For 13 point defects in crystals that contain sulfur I computed the distance to the site's neighbours and maximum gap near the Fermi level with r2SCAN in the unnamed code. The table gives the results.

```
crystal,crystal structure,defect,mean distance to neighbours (Å),max. gap near the Fermi level (eV)
Pb7Te2S5,C2/m,"Li-doped, cell of 28 atoms",3.04,0.8
ScZrAgS4,Imma,"Cl-doped, cell of 28 atoms",2.76,1.0
Ti3SnS8,–,"Bi-doped, sheet, cell of 36 atoms",2.73,0.4
Zn2SeS,P-4m2,"Br-doped, cell of 32 atoms",2.69,2.1
Cu2SiS3,Cmc2_1,"Cl-doped, cell of 36 atoms",2.62,0.6
Ga2S3,Cc,"Sb-doped, cell of 40 atoms",2.59,1.2
AuPS4,I-4,"Hg-doped, cell of 24 atoms",2.57,1.0
GaCuHg2S4,I-4,10% Ag,2.54,0.4
Mg3TeS2,P3m1,"Zn-doped, cell of 24 atoms",2.54,1.9
KY2CuS4,Cmcm,"Pd-doped, cell of 32 atoms",2.44,1.0
ZnS,wurtzite,12.5% Cr,2.39,0.9
FePS,P2_1/c,"Mn-doped, cell of 36 atoms",2.27,0.4
GeS2,I-42d,"Si-doped, cell of 48 atoms",2.14,3.0
```

I find no clear link between the distance to the site's neighbours and the maximum gap near the Fermi level in this set. The distance to the site's neighbours ranges from 2.14 Å for Si-doped GeS2 to 3.04 Å for Li-doped Pb7Te2S5.